The following table gives elastic constant C11, elastic constant C13, Young's modulus and maximum zone-centre phonon frequency without LO shift for 9 crystals that contain lutetium. Each value is a calculated one. The method is MACE-MPA-0+D3(BJ), and the program is MACE 0.3.16.

| crystal | structure | C11 (GPa) | C13 (GPa) | Young's modulus (GPa) | max. phonon at Γ, no LO shift (cm⁻¹) |
|---|---|---|---|---|---|
| LaLuAl2O6 | P4/mmm | 348.4 | 119.70 | 321.84 | 830.3 |
| LuNbSi2O8 | I-4m2 | 388.6 | 135.94 | 245.46 | 1019.7 |
| LuYAl2O6 | P-3m1 | 246.0 | 148.41 | 222.25 | 839.0 |
| LuGa3O6 | R3 | 314.2 | 113.26 | 189.29 | 649.3 |
| LaLuAl2O6 | P-3m1 | 192.9 | 141.14 | 168.38 | 843.4 |
| LuYO3 | P3m1 | 276.4 | 110.70 | 152.55 | 504.1 |
| Lu2GaInO6 | P-3m1 | 228.0 | 77.63 | 67.54 | 643.3 |
| LuBiS2O | P4/nmm | 137.5 | 35.59 | 62.15 | 478.7 |
| Lu2GaInSe6 | P-6m2 | 78.8 | 47.52 | 35.18 | 249.9 |

The Young's modulus and the elastic constant C11 tend to rise together. A higher Young's modulus usually goes with a higher elastic constant C11. An exception is LaLuAl2O6 (P4/mmm). Its Young's modulus of 321.84 GPa is higher than the 245.46 GPa of LuNbSi2O8. Its elastic constant C11 of 348.4 GPa is lower than the 388.6 GPa of LuNbSi2O8.